# Films that contain indium and their electron affinity, band gap and surface energy

For 12 films that contain indium, this entry gives electron affinity, band gap and surface energy as obtained from PBEsol calculations in GPAW 26.7.0.

```
crystal          crystal structure    film  electron affinity (eV)  band gap (eV)  surface energy (J/m²)
AlInCO(11-20)                 P3m1   3.4 Å                   4.651           0.46                   1.07
AlIn2Sb2As(010)               Imm2   6.6 Å                   4.613           0.18                   0.54
In2AsP(11-20)                  R3m   8.5 Å                   4.009           1.06                   0.60
YSc2In2N5(010)                Immm   9.3 Å                   3.095           0.90                   1.03
GaInAs2(11-20)                P3m1   4.1 Å                   3.749           1.70                   0.45
Al2GaInSb4(010)                 Cm  11.0 Å                   4.226           0.50                   0.55
In3Sb2As(11-20)               P3m1   6.8 Å                   4.513           0.22                   0.48
ScInCu2O4(010)                C2/m   8.1 Å                   3.600           0.82                   1.05
YSc2InN4(100)               I4/mmm  11.6 Å                   2.913           0.91                   1.06
AlInAsP(010)                    Pm  10.2 Å                   4.455           0.81                   0.71
AlIn2P3(11-20)                P3m1   4.1 Å                   3.612           1.95                   0.66
InI(001)                      Cmcm   9.4 Å                   3.578           1.57                   0.19
```

The surface energy gives little guide to the band gap here. Averaged over the 3 crystals that contain scandium, the surface energy is 1.05 J/m², against 0.58 J/m² for the rest.